Crystals of space group Cm: density, effective hole mass and effective electron mass

The values in the table come from WC calculations in SIESTA 5.4.2 and give the density, effective hole mass and effective electron mass of 10 crystals of space group Cm.

```
crystal      density (g/cm³)  hole mass (mₑ)  electron mass (mₑ)
Zr2HfTiO8                5.5           3.106               0.877
Mg3Zn3Cd2O8              5.0           0.796               0.200
Mg3CdS4                  2.8           0.600               0.217
Mg3CdSe2S2               3.3           0.542               0.193
Sc5InN6                  4.3           0.412               0.517
ZnCd2HgS4                5.5           0.303               0.109
Cd5SeS4                  5.0           0.269               0.103
Al2Ga3Sb3P2              4.5           0.248               0.085
Zn3CdTe4                 5.6           0.181               0.075
Cd7Te5SeS                5.8           0.146               0.060
```

The table shows a general tendency for the effective hole mass to increase along with the effective electron mass, although not in every case. An exception is Sc5InN6: its effective electron mass of 0.517 mₑ is larger than that of Mg3Zn3Cd2O8 (0.200 mₑ), while its effective hole mass of 0.412 mₑ is smaller than that of Mg3Zn3Cd2O8 (0.796 mₑ). For the crystals that contain cadmium, 7 in number, the mean effective electron mass is 0.137 mₑ, while the remaining crystals average 0.493 mₑ.

Not every crystal here is known to exist outside of calculations, and this kind of calculation cannot settle whether it can be made.